Data set: density of states near the Fermi level and maximum atomic spin moment of single layers

Each row of the table corresponds to one of 7 single layers and gives its density of states near the Fermi level and maximum atomic spin moment. The values were calculated with PBEsol using FLEUR MaX-R8.1.

```
crystal,DOS within 0.2 eV of the Fermi level (states/eV per atom),max. spin moment of an atom (μB)
CoPd5Br2,1.199,2.35
NiTe,1.069,0.00
CrS2,0.937,2.12
FeRhO4,0.844,1.89
FeCl2,0.707,3.52
V2SeS3,0.680,0.54
VPtSe2S2,0.385,1.09
```

The density of states near the Fermi level is highest for CoPd5Br2, with 1.199 states/eV per atom, and lowest for VPtSe2S2, with 0.385 states/eV per atom. In this table, the maximum atomic spin moment and the density of states near the Fermi level show no clear relation to each other. For the 3 crystals that contain sulfur, the mean density of states near the Fermi level comes to 0.667 states/eV per atom, against 0.955 states/eV per atom for the other entries.